The table below lists the work function, surface energy and mean nearest-neighbour distance of 16 films with (110) faces, calculated with PBEsol in the unnamed plane-wave code.

```
crystal        crystal structure    film  work function (eV)  surface energy (J/m²)  mean nearest-neighbour distance (Å)
Li(110)                      fcc   7.6 Å                 3.0                  0.550                                 3.03
SrZn2Ag(110)              P4/mmm   4.9 Å                 3.1                  0.494                                 2.80
YBi(110)               rock salt  13.2 Å                 3.9                  1.045                                 3.08
ScInPdPt(110)              F-43m   4.6 Å                 3.9                  1.274                                 2.65
HfPtSi(110)                 Pnma   6.7 Å                 4.2                  2.396                                 2.48
HfTiSi4(110)                F222   8.4 Å                 4.2                  2.396                                 2.53
TaAlCu2(110)              P4/mmm   6.1 Å                 4.5                  2.046                                 2.53
Al2CuAg(110)                Pmmm   6.1 Å                 4.5                  1.084                                 2.60
VCo2Sn(110)              Heusler   8.4 Å                 4.6                  1.609                                 2.38
FeCoB(110)                  Fmmm   7.1 Å                 4.6                  3.015                                 2.02
Cu(110)                      fcc   7.5 Å                 4.6                  1.940                                 2.45
TaAl5Rh4(110)             P4/mmm   8.3 Å                 4.7                  2.129                                 2.53
AlNi(110)              CsCl type   8.1 Å                 4.8                  1.800                                 2.43
Pd(110)                      fcc  11.0 Å                 4.9                  2.056                                 2.68
Al2NiRu(110)              P4/mmm  12.6 Å                 4.9                  2.209                                 2.49
EuB6(110)                  Pm-3m  14.6 Å                 5.0                  3.154                                 1.85
```

At the top of the range for surface energy is EuB6(110), with 3.154 J/m². At the bottom is SrZn2Ag(110), with 0.494 J/m². If the crystals are compared in pairs, the one with the higher surface energy usually has the smaller mean nearest-neighbour distance. HfTiSi4(110) and VCo2Sn(110) go against this tendency. The surface energy is higher for HfTiSi4(110) (2.396 J/m²) than for VCo2Sn(110) (1.609 J/m²), whereas the mean nearest-neighbour distance of HfTiSi4(110), 2.53 Å, is larger than that of VCo2Sn(110), 2.38 Å.